**Films with (100) faces: maximum atomic spin moment and density of states near the Fermi level**

We collect here the maximum atomic spin moment and density of states near the Fermi level of 12 films with (100) faces. r2SCAN calculations in VASP provide every value. The crystal structures rest on a relaxation with PBE, carried out before the present calculations.

\begin{tabular}{lrrrr}
\hline
crystal & crystal structure & film & max. spin moment of an atom (μB) & DOS within 0.2 eV of the Fermi level (states/eV per atom) \\
\hline
ZrTiCoSi2(100) & I-4m2 & 7.6 Å & 0.648 & 0.6 \\
YTiSi(100) & P4/nmm & 8.1 Å & 0.917 & 0.6 \\
CoRuSi2(100) & P2\_1 & 4.6 Å & 1.048 & 0.6 \\
CaTiBePb2(100) & P4/nmm & 4.5 Å & 1.443 & 0.6 \\
VAl3(100) & I4/mmm & 5.7 Å & 1.760 & 0.5 \\
Al2CoCuRu2(100) & Cmmm & 6.2 Å & 1.918 & 0.8 \\
Co3Ni2PtIr2(100) & – & 10 Å, Pt at the surface & 2.108 & 0.9 \\
PrAg2Si2(100) & I4/mmm & 4.2 Å & 2.122 & 0.9 \\
CrP(100) & Pnma & 8.0 Å & 2.221 & 0.6 \\
SrFe2As2(100) & I4/mmm & 7.9 Å & 2.700 & 0.5 \\
FeNi2(100) & I4/mmm & 3.8 Å & 3.134 & 0.9 \\
MnGaGe(100) & P4/nmm & 5.9 Å & 3.499 & 0.4 \\
\hline
\end{tabular}

The maximum atomic spin moment and the density of states near the Fermi level show no clear relation in this table. The 3 crystals that contain titanium have a mean maximum atomic spin moment of 1.003 μB, the others one of 2.279 μB.